The table lists density, band gap and volume per atom for 16 crystals of space group Pm that contain selenium, calculated with PBEsol in SIESTA 5.4.2. As is usual for PBEsol, the band gaps here are likely smaller than measured values. Some of these crystals exist only on paper, and calculations of this kind do not show which can be made.

```
crystal,density (g/cm³),band gap (eV),volume per atom (Å³)
Cd2SeSO6,5.66,2.67,12.7
PdPtTe2Se2,9.01,0.00,21.9
PdPt3TeSe3,9.58,0.00,22.9
AlGaIn2Se4,5.54,0.58,24.1
Zn3CdSe4,5.33,1.07,24.3
MgZn2CdSe4,4.90,1.34,24.7
Cd4Se3S,5.53,0.78,27.0
TaNbSe5,5.66,0.00,28.0
Cd4TeSe2S,5.63,0.50,28.3
Hg4TeSe2S,7.88,0.00,29.5
Cd4Te2SeS,5.69,0.17,29.8
Ba4Ge2TeSe4S3,4.89,1.20,29.9
ZnCd3Te2Se2,5.61,0.45,30.2
SnPbTeSe,7.17,0.00,30.8
Ba2GeTeSe2S,5.04,0.89,31.3
Pb8Te3Se3S2,6.67,0.64,36.4
```

Broadly, a crystal with a higher density has a smaller band gap. This does not hold for Cd2SeSO6 and Cd4Se3S. Although Cd2SeSO6 has the higher density (5.66 g/cm³ against 5.53 g/cm³), its band gap of 2.67 eV is larger than the 0.78 eV of Cd4Se3S. With almost equal densities of 5.66 g/cm³ and 5.69 g/cm³, Cd2SeSO6 and Cd4Te2SeS still differ clearly in band gap: 2.67 eV against 0.17 eV. The 10 crystals that contain tellurium have a mean band gap of 0.39 eV, the others one of 1.07 eV.